Calculated band gaps for crystals of four elements

Below are band gaps for 11 crystals of four elements. The values come from LAK calculations run in VASP. Before these calculations, all structures had been relaxed with PBEsol. The mean atomic mass is not a calculated result. It follows from the formula.

```
crystal      structure  mean atomic mass (u)  band gap (eV)
Ti2Nb3WN6         P3m1                  53.5           0.00
Hf2TiNbSi4        Pmmm                  76.3           0.00
Ba2CuWSe6         I4/m                  99.6           0.00
Ga2InSb2P         Imm2                  88.1           0.36
Rb2Ge2I3Br3         Cm                  93.7           0.46
Y2ScGaN4          C2/m                  43.6           1.22
Al4InAs3P2         R3m                  50.9           1.41
Mg2ZrHfO6        Fm-3m                  41.4           1.50
Ba3HfTi2O9        P4mm                  55.3           2.34
K2IBrO6             Cm                  38.1           2.90
Y2ScInO6            R3                  43.4           4.73
```

The mean atomic mass of Y2ScGaN4 (43.6 u) hardly differs from that of Y2ScInO6 (43.4 u). Their band gap, at 1.22 eV and 4.73 eV, differs a good deal. Mean atomic mass and band gap tend to move in opposite directions. A higher mean atomic mass usually comes with a smaller band gap. Rb2Ge2I3Br3 and Ti2Nb3WN6 go against this. Rb2Ge2I3Br3 has the higher mean atomic mass (93.7 u against 53.5 u), yet its band gap is larger: 0.46 eV against 0.00 eV. Also against the tendency: Ba3HfTi2O9 has a higher mean atomic mass than Y2ScGaN4 (55.3 u and 43.6 u), while its band gap is larger (2.34 eV and 1.22 eV).